**Table of minimum optical phonon frequency, lattice parameter c and lattice parameter b for crystals of space group P1**

The unnamed code was used with r2SCAN for all entries. The table holds minimum optical phonon frequency, lattice parameter c and lattice parameter b. It covers 9 crystals of space group P1.

```
crystal        min. optical phonon at Γ (cm⁻¹)   c (Å)  b (Å)
ScGaSiGeO7                                 124  5.3061  5.181
AlGaCu2SeS3                                 75  6.5237  5.385
AlInCu2SeS3                                 69  6.6933  5.479
AlTlCu2SeS3                                 62  6.7424  5.521
ZnCu2GeTe2Se2                               60  7.0580  5.814
Ge3Se4O2                                    46  6.7562  6.019
Li2ZnGeTe2Se2                               55  6.9976  6.142
Si9Ge3N16                                  159  7.8768  7.856
Si2GeN4                                    153  7.9138  7.881
```

Compare the lattice parameter c with the minimum optical phonon frequency. No clear pattern appears.